Formation energy, lattice parameter c and minimum optical phonon frequency of crystals of the NiAs type

For 15 crystals of the NiAs type, this entry gives formation energy, lattice parameter c and minimum optical phonon frequency as obtained from MACE-MPA-0 calculations in MACE.

\begin{tabular}{lrrr}
\hline
crystal & formation energy (eV/atom) & c (Å) & min. optical phonon at Γ (cm⁻¹) \\
\hline
RhB & -0.4011 & 4.168 & 170.05 \\
NiAs & -0.2882 & 4.962 & 96.69 \\
FeAs & -0.1251 & 5.031 & 92.30 \\
CuSn & -0.0164 & 5.087 & 93.48 \\
NiSn & -0.2456 & 5.136 & 132.33 \\
CuBi & 0.0928 & 5.159 & 43.69 \\
NbPt & -0.0919 & 5.375 & 52.13 \\
PtSn & -0.5910 & 5.552 & 77.41 \\
WN & -0.2203 & 5.783 & 116.77 \\
InSn & 0.0996 & 6.964 & 61.98 \\
ScTe & -1.1984 & 6.999 & 110.74 \\
ZrSe & -1.2808 & 7.328 & 133.79 \\
ZrTe & -0.8696 & 7.672 & 127.81 \\
NiPd & 0.0834 & 8.482 & 71.34 \\
SmGd & -0.0065 & 11.609 & 41.86 \\
\hline
\end{tabular}

The formation energy ranges from -1.2808 eV/atom for ZrSe to 0.0996 eV/atom for InSn. The formation energy and the minimum optical phonon frequency mostly move in opposite directions in this table. Against the trend, WN combines a higher formation energy than PtSn (-0.2203 eV/atom versus -0.5910 eV/atom) with a higher minimum optical phonon frequency (116.77 cm⁻¹ versus 77.41 cm⁻¹).